### Crystals that contain oxygen compared by volume per atom and band gap

Values of volume per atom and band gap were computed with PBEsol in VASP for 10 crystals that contain oxygen. They are listed below.

```
crystal	structure	volume per atom (Å³)	band gap (eV)
ZnP2O6	Cc	13.4	4.8
ZrO2	Pca2_1	11.2	3.9
ThSn2O6	P-31m	13.9	3.2
KAlSnO4	P31c	17.4	2.7
Lu2Sn2O7	C2/m	15.2	2.6
Ca5Te4O	I4/mmm	28.3	1.0
InAgO3	R3m	12.8	0.0
PrO	rock salt	14.8	0.0
YSc2TiO6	P4/mmm	12.4	0.0
CoSnO3	R32	11.2	0.0
```

The values show no clear connection between band gap and volume per atom.

It is known that PBEsol usually gives band gaps below the measured ones.